Shear modulus, longitudinal speed of sound, volume per atom and Debye temperature for a set of crystals of 5 elements

We calculated the shear modulus, longitudinal speed of sound, volume per atom and Debye temperature of 15 crystals of 5 elements with PET-MAD-S 1.6. The runs were done in UPET. The table shows the results.

| crystal | structure | shear modulus (GPa) | longitudinal speed of sound (km/s) | volume per atom (Å³) | elastic Debye temperature (K) |
|---|---|---|---|---|---|
| Y2ScAl2In3N8 | Pm | 99.7 | 7.094 | 11.81 | 573 |
| Zn4SiGeSn2N8 | P1 | 87.4 | 6.797 | 12.08 | 546 |
| Al2Ga3InAs4N2 | Cm | 50.5 | 5.483 | 18.85 | 388 |
| AlGa5As3P2N | Cm | 50.2 | 5.568 | 19.59 | 397 |
| Al5GaIn2As5N3 | Pm | 47.8 | 5.658 | 18.44 | 396 |
| AlGaInAsP2 | Pmm2 | 38.9 | 5.367 | 22.90 | 355 |
| AlGaIn3As2P3 | Cm | 34.3 | 4.885 | 24.49 | 311 |
| Zn3Al3SbAs2Se3 | Cm | 32.6 | 4.729 | 23.93 | 308 |
| Al2In4SbAs3P2 | P1 | 30.1 | 4.565 | 26.49 | 278 |
| Zn6Be4Te6Se3S | Pm | 27.2 | 4.209 | 23.56 | 266 |
| Ta2SiGe2PbC2 | P2 | 25.7 | 3.953 | 19.01 | 221 |
| TiZnCu2Se2S2 | Fmm2 | 19.9 | 4.625 | 20.30 | 253 |
| Zn3Cd3Te4SeS | P1 | 18.6 | 3.572 | 29.00 | 199 |
| Na2HgSiTeSe3 | Cm | 10.7 | 2.898 | 27.98 | 165 |
| Cs2AgBiI5Br | I4mm | 8.1 | 2.470 | 42.94 | 121 |

The longitudinal speed of sound and the Debye temperature tend to rise together. A higher longitudinal speed of sound mostly goes with a higher Debye temperature. The tendency does not hold for Al5GaIn2As5N3 and AlGa5As3P2N. The longitudinal speed of sound of Al5GaIn2As5N3 is higher (5.658 km/s, against 5.568 km/s for AlGa5As3P2N). Its Debye temperature is lower (396 K, against 397 K). The longitudinal speed of sound is highest for Y2ScAl2In3N8 (7.094 km/s) and lowest for Cs2AgBiI5Br (2.470 km/s). Mean longitudinal speed of sound of the 5 crystals that contain nitrogen: 6.120 km/s. Mean longitudinal speed of sound of the others: 4.127 km/s.